We calculated the bulk modulus, Debye temperature and volume per atom of 8 crystals that contain iron. The method was MEAM, and the runs were done in LAMMPS 22 Jul 2025.

| crystal | structure | bulk modulus (GPa) | elastic Debye temperature (K) | volume per atom (Å³) |
|---|---|---|---|---|
| Fe3Ni | Fm-3m | 173 | 422 | 11.661 |
| Fe9Co5Ni2 | P4/mmm | 203 | 423 | 11.597 |
| MnFe2Ni5 | C222 | 174 | 438 | 11.413 |
| FeCoNi2 | P4mm | 192 | 438 | 11.229 |
| MnFe2 | CdI2 type | 147 | 459 | 11.913 |
| CrFe2Co2Ni7 | P-4m2 | 190 | 462 | 11.210 |
| MnFe6 | C2/m | 165 | 472 | 11.817 |
| MnFe3Ni12 | P4/mmm | 183 | 476 | 11.243 |

The bulk modulus and the volume per atom tend to go opposite ways. A higher bulk modulus usually comes with a smaller volume per atom. There can be exceptions. Fe9Co5Ni2 and CrFe2Co2Ni7 break the pattern. The bulk modulus of Fe9Co5Ni2 is higher: 203 GPa against 190 GPa. But its volume per atom is larger: 11.597 Å³ against 11.210 Å³.